Table of Fermi velocity and density of states near the Fermi level for elemental crystals

In the table, 9 elemental crystals are given with their Fermi velocity and density of states near the Fermi level, which were obtained from HSE06 calculations in VASP. The crystal structures had been relaxed with PBEsol before these calculations.

\begin{tabular}{lrrr}
\hline
crystal & structure & mean Fermi velocity (×10⁵ m/s) & DOS within 0.2 eV of the Fermi level (states/eV per atom) \\
\hline
Pt & Cmcm & 7.22 & 1.06 \\
W & fcc & 5.44 & 1.06 \\
Ba & bcc & 4.76 & 0.98 \\
Mo & fcc & 6.69 & 0.92 \\
Pb & bcc & 14.96 & 0.52 \\
Pb & hcp & 13.59 & 0.47 \\
Pb & fcc & 17.09 & 0.41 \\
Au & hcp & 15.53 & 0.25 \\
Cu & hcp & 13.52 & 0.24 \\
\hline
\end{tabular}

The highest Fermi velocity in the table is found for Pb (fcc) (17.09 ×10⁵ m/s), the lowest for Ba (4.76 ×10⁵ m/s). Crystals with a higher density of states near the Fermi level tend to have a lower Fermi velocity. Pb (bcc) and Cu go against this. Although the density of states near the Fermi level of Pb (bcc) (0.52 states/eV per atom) is higher than that of Cu (0.24 states/eV per atom), a higher Fermi velocity is obtained for Pb (bcc): 14.96 ×10⁵ m/s against 13.52 ×10⁵ m/s. A mean Fermi velocity of 15.21 ×10⁵ m/s is found for the 3 crystals that contain lead, compared with 8.86 ×10⁵ m/s for the rest.